## Crystals of space group Fmm2, with calculated maximum atomic spin moments

For 10 crystals of space group Fmm2, the maximum atomic spin moments were calculated with r2SCAN in VASP and collected in the table below. The geometries used here came from an earlier relaxation with PBE+U. The mean atomic mass came from the formula alone and needed no calculation.

<table>
<tr><th>crystal</th><th>max. spin moment of an atom (μB)</th><th>mean atomic mass (u)</th></tr>
<tr><td>Sr4Mn6SO16</td><td>3.53</td><td>35.86</td></tr>
<tr><td>Ba4Co6MoO16</td><td>2.86</td><td>46.48</td></tr>
<tr><td>Sr4Fe6MoO16</td><td>3.96</td><td>38.43</td></tr>
<tr><td>Li3VO3</td><td>1.50</td><td>17.11</td></tr>
<tr><td>Mg4Fe6MoO16</td><td>3.98</td><td>29.05</td></tr>
<tr><td>BaCr2F10</td><td>1.97</td><td>33.18</td></tr>
<tr><td>Ba2MgCr3O9</td><td>2.23</td><td>39.93</td></tr>
<tr><td>Sr2VFeO5</td><td>3.91</td><td>40.22</td></tr>
<tr><td>Ca4Fe6MoO16</td><td>3.97</td><td>31.38</td></tr>
<tr><td>Li6CrO5</td><td>2.05</td><td>14.47</td></tr>
</table>

No clear relation between the mean atomic mass and the maximum atomic spin moment appeared in this table. Mg4Fe6MoO16 showed the largest maximum atomic spin moment in the table (3.98 μB), while the smallest maximum atomic spin moment, 1.50 μB, was found for Li3VO3.

Whether every one of these crystals can be made was not shown by these calculations. Some of them exist only on paper.